**Density of states near the Fermi level, distance to the site's neighbours, maximum atomic spin moment and substitution energy for a set of cobalt-doped crystals**

Calculations with PBEsol in VASP 6.6.1 provide the density of states near the Fermi level, distance to the site's neighbours, maximum atomic spin moment and substitution energy of the 11 cobalt-doped crystals shown in the table below.

| crystal | crystal structure | defect | DOS within 0.4 eV of the Fermi level (states/eV per atom) | mean distance to neighbours (Å) | max. spin moment of an atom (μB) | substitution energy (eV) |
|---|---|---|---|---|---|---|
| Cu | fcc | Co-doped, cell of 27 atoms | 0.39 | 2.505 | 0.351 | 0.6 |
| Ag | hcp | Co-doped, cell of 36 atoms | 0.39 | 2.818 | 1.725 | 1.5 |
| Li4NiHg2Sn | R3m | Co-doped, cell of 32 atoms | 0.39 | 2.658 | 0.718 | 0.8 |
| LaNi2As2 | P4/nmm | Co-doped, cell of 30 atoms | 0.51 | 2.405 | 0.799 | 0.4 |
| BaPd2As2 | I4/mmm | Co-doped, cell of 25 atoms | 0.57 | 2.365 | 0.594 | 0.8 |
| LiIr | WC type | Co-doped, cell of 36 atoms | 0.62 | 2.631 | 1.253 | 0.7 |
| PtIr7 | Cmmm | Co-doped, cell of 32 atoms | 1.02 | 2.675 | 1.315 | -0.2 |
| AuPt3 | Cu3Au type | Co-doped, cell of 32 atoms | 1.10 | 2.732 | 2.113 | -0.2 |
| Fe2Ni | CdI2 type | Co-doped, cell of 27 atoms | 1.26 | 2.415 | 2.402 | -0.1 |
| NiPd | R-3m | Co-doped, cell of 32 atoms | 1.44 | 2.610 | 2.003 | 0.0 |
| Ni | fcc | Co-doped, cell of 27 atoms | 1.47 | 2.440 | 1.792 | -0.1 |

At the extremes of the table are Co-doped Fe2Ni, whose maximum atomic spin moment of 2.402 μB is the largest maximum atomic spin moment listed, and Co-doped Cu, whose maximum atomic spin moment of 0.351 μB is the smallest maximum atomic spin moment. As a rule, though with some exceptions, the crystals with a larger maximum atomic spin moment are also those with a higher density of states near the Fermi level. One departure concerns Co-doped Ag and Co-doped BaPd2As2. With a maximum atomic spin moment of 1.725 μB, Co-doped Ag exceeds Co-doped BaPd2As2 (0.594 μB), while its density of states near the Fermi level, at 0.39 states/eV per atom, is lower than that of Co-doped BaPd2As2, at 0.57 states/eV per atom.

Defect energies are reported for neutral defects, with atoms exchanged against the pure elements.